## Calculated minimum optical phonon frequency and lattice parameter a for crystals of space group R32 that contain selenium

Here we have 8 crystals of space group R32 that contain selenium, and for each one the table lists the minimum optical phonon frequency and lattice parameter a, which we calculated with MACE-MPA-0 in MACE.

| crystal | min. optical phonon at Γ (cm⁻¹) | a (Å) |
|---|---|---|
| Zn6TeSe5 | −27 | 6.6623 |
| AlInSe3 | 47 | 6.7500 |
| SrAl2B2Se7 | −73 | 6.3284 |
| Pd3Se2 | 84 | 6.5161 |
| Pt6TeSe5 | 22 | 7.1025 |
| KLiNb2Se6 | −74 | 7.0462 |
| Sc2PbB2Se7 | −27 | 6.5824 |
| AlGaSe3 | 44 | 6.5097 |

If you try to match minimum optical phonon frequency against lattice parameter a, nothing systematic comes out here. Take the 3 crystals that contain aluminium. Their mean lattice parameter a is 6.5294 Å. For the remaining crystals it's 6.7819 Å. If you see a minus sign in front of a phonon frequency here, read it as an imaginary frequency. That is the sign that this form of the structure is not stable.